Below you'll find 9 crystals that contain aluminium with their minimum direct gaps. These are calculated values. The method was LDA, run in Quantum ESPRESSO. Mean atomic mass needs no calculation here. The formula alone gives it.

| crystal | structure | minimum direct gap (eV) | mean atomic mass (u) |
|---|---|---|---|
| LiAlO2 | P4_12_12 | 4.830 | 16.5 |
| Ga3AlN4 | P-43m | 2.525 | 36.5 |
| ScAlO3 | cubic perovskite | 2.278 | 24.0 |
| ZnAlGaO4 | R3m | 2.089 | 32.3 |
| AlGa2InP4 | Cm | 1.192 | 50.6 |
| Al3BP4 | R3m | 1.174 | 27.0 |
| Al2InSb2As | I-4m2 | 0.335 | 81.2 |
| Al2Ga2InAs5 | R3m | 0.180 | 68.3 |
| AlIn2As3 | P3m1 | 0.167 | 80.2 |

LiAlO2 has the largest minimum direct gap in the table, at 4.830 eV. AlIn2As3 has the smallest, at 0.167 eV. Minimum direct gap and mean atomic mass mostly move in opposite directions. Where the minimum direct gap is larger, the mean atomic mass is usually lower. Ga3AlN4 is one case that doesn't fit. Its minimum direct gap of 2.525 eV is larger than the 1.174 eV of Al3BP4. Its mean atomic mass of 36.5 u is higher than the 27.0 u of Al3BP4. 3 crystals in the table contain oxygen. Their mean minimum direct gap is 3.066 eV, against 0.929 eV for the others.